Crystals of space group P-3m1 that contain arsenic compared by density and lattice parameter a

Here we collect calculated values of the density and lattice parameter a for 10 crystals of space group P-3m1 that contain arsenic. Every value comes from PET-OMat-S+D3(BJ) calculations run in UPET.

```
crystal     density (g/cm³)  a (Å)
CaMg2As2               3.50  4.320
Mg3As2                 3.61  4.243
SrMg2As2               3.89  4.388
CaBe2As2               4.04  3.834
MgBe2As2               4.14  3.750
BaMg2As2               4.21  4.460
AsSe                   5.71  3.776
BaSrCd4As4             6.18  4.492
CeAg2As2               7.89  4.277
Hf2As2S                8.59  3.670
```

For the lattice parameter a, the extremes are BaSrCd4As4 (4.492 Å) and Hf2As2S (3.670 Å), the former being the largest and the latter the smallest. Across the table, the density does not follow the lattice parameter a in any clear way.